This page collects 16 crystals of three elements together with their formation energy and volume per atom, which we calculated with LDA using SIESTA. Note on the columns: the mean atomic mass follows from the formula alone and does not depend on the calculations.

| crystal | mean atomic mass (u) | formation energy (eV/atom) | volume per atom (Å³) |
|---|---|---|---|
| Co2Ni3Si10 (R-3m) | 38 | −0.5526 | 12.48 |
| SnSiO4 (I4_1md) | 35 | −2.4748 | 9.92 |
| Pd2SeO (Fmmm) | 77 | −0.2760 | 15.93 |
| FeCo2Ni (P2/m) | 58 | −0.0006 | 10.19 |
| In2SeS (Pmn2_1) | 85 | −0.5955 | 23.67 |
| SiGe3C2 (P3m1) | 45 | 0.3847 | 14.93 |
| GeSb2Te4 (I-4m2) | 118 | 0.0173 | 30.80 |
| InAgSn2 (P-6m2) | 115 | 0.0684 | 24.85 |
| InAlN2 (Pmc2_1) | 42 | −1.0963 | 12.48 |
| ZrTaC2 (C2/m) | 74 | −0.8858 | 11.57 |
| LiAlSe2 (Pna2_1) | 48 | −1.1303 | 22.33 |
| MoSn2Te6 (R-3) | 122 | −0.1109 | 28.82 |
| TaNbGe2 (P4/mmm) | 105 | −0.0369 | 17.35 |
| ZnCdTe2 (Pmc2_1) | 108 | −0.2565 | 30.41 |
| SrPdAs (P6_3/mmc) | 90 | −1.0261 | 22.52 |
| Sn5Se3S2 (R-3m) | 89 | −0.5599 | 25.16 |

The volume per atom ranges from 9.92 Å³ for SnSiO4 up to 30.80 Å³ for GeSb2Te4. The volume per atom and the mean atomic mass broadly move together here, with a larger volume per atom typically paired with a higher mean atomic mass. One exception to this is In2SeS, which has a larger volume per atom than TaNbGe2 (23.67 Å³ against 17.35 Å³), yet its mean atomic mass of 85 u is lower than the 105 u of TaNbGe2.